The following table reports calculated ionisation energy, electron affinity and band gap for 8 single layers that contain tellurium. The calculations were made with PBE, and Quantum ESPRESSO 7.5 was used throughout. The crystal structures had previously been relaxed with PBEsol, and these calculations were made on the relaxed structures.

```
crystal    ionisation energy (eV)  electron affinity (eV)  band gap (eV)
InTe                         5.46                   3.734            1.7
WMoTeSe3                     4.98                   3.556            1.4
WMoTe2Se2                    4.84                   3.528            1.3
SrBi2Te4                     5.55                   4.320            1.2
Bi2Te2Se                     5.37                   4.478            0.9
BiSbTe3                      5.11                   4.312            0.8
BiSb3Te6                     5.02                   4.238            0.8
SnBi2Te4                     5.02                   4.265            0.8
```

The electron affinity generally increases with the ionisation energy. Where the ionisation energy is higher, the electron affinity is for the most part larger too. An exception is found in InTe and BiSbTe3. The ionisation energy of InTe is higher (5.46 eV against 5.11 eV), but its electron affinity, at 3.734 eV, is smaller than that of BiSbTe3, at 4.312 eV. The electron affinity ranges from 3.528 eV for WMoTe2Se2 to 4.478 eV for Bi2Te2Se.